# Computed maximum atomic spin moment, maximum gap near the Fermi level and defect formation energy of some point defects in crystals that contain indium

Calculations with r2SCAN in VASP 6.6.1 give the maximum atomic spin moment, maximum gap near the Fermi level and defect formation energy of the 9 point defects in crystals that contain indium collected in the table.

| crystal | crystal structure | defect | max. spin moment of an atom (μB) | max. gap near the Fermi level (eV) | defect formation energy (eV) |
|---|---|---|---|---|---|
| InAgS2 | I-42d | In-on-Ag antisite, cell of 32 atoms | 0.0 | 0.43 | 1.0 |
| GaInS2 | – | Ga vacancy, sheet, cell of 35 atoms | 0.1 | 1.72 | 2.8 |
| ScInN2 | Cm | N vacancy (site 3 of 6), cell of 35 atoms | 0.1 | 1.39 | 2.7 |
| Al2InSb3 | I-4m2 | H interstitial, cell of 31 atoms | 0.2 | 0.59 | 1.5 |
| AlIn3P4 | P-43m | P interstitial, cell of 33 atoms | 0.2 | 0.51 | 3.0 |
| Sr2TaInO6 | C2/m | Sr vacancy, cell of 29 atoms | 0.4 | 4.66 | 9.8 |
| Ga3In2N5 | R3m | N interstitial, cell of 31 atoms | 0.5 | 0.38 | 3.6 |
| Al3Ga2InN6 | Cm | Ga vacancy (site 1 of 2), cell of 23 atoms | 0.5 | 0.80 | 7.1 |
| ScInSi2O7 | C2 | Si vacancy, cell of 32 atoms | 0.9 | 2.64 | 15.6 |

On the whole, the maximum atomic spin moment is larger where the defect formation energy is higher, though the tendency is not without exceptions. Compare the Ga vacancy in GaInS2 with the H interstitial in Al2InSb3. The defect formation energy of the Ga vacancy in GaInS2 is 2.8 eV, that of the H interstitial in Al2InSb3 1.5 eV, and yet the maximum atomic spin moment of the Ga vacancy in GaInS2 (0.1 μB) is smaller than that of the H interstitial in Al2InSb3 (0.2 μB).

These are neutral defects, and the energies quoted assume that atoms are exchanged with the pure elements.